The table below lists the effective electron mass and effective hole mass of 8 crystals of space group Pmm2, all calculated with mBJ in VASP 6.6.1. All calculations start from crystal structures that were first relaxed with PBE.

```
crystal         electron mass (mₑ)  hole mass (mₑ)
ZrGeSn2O8                    0.346             2.1
Hf3Si2Ge2SnO16               0.437             2.0
HfSi2Ge2Sn3O16               0.323             1.9
Zr2HfSiO8                    0.518             1.6
Zr2HfGeO8                    0.488             1.6
CdSnSeS                      0.539             0.8
ZrTiPb2O6                    1.553             0.7
Sc2AlGaN4                    0.935             0.6
```

The effective hole mass ranges from 0.6 mₑ for Sc2AlGaN4 to 2.1 mₑ for ZrGeSn2O8. In most cases, a crystal with a larger effective electron mass than another has a smaller effective hole mass. Not every pair follows this pattern. Although ZrGeSn2O8 has a larger effective electron mass than HfSi2Ge2Sn3O16, 0.346 mₑ versus 0.323 mₑ, its effective hole mass of 2.1 mₑ is larger than that of HfSi2Ge2Sn3O16, which is 1.9 mₑ. The mean effective hole mass is 1.9 mₑ among the 4 crystals that contain germanium and 0.9 mₑ among the remaining ones.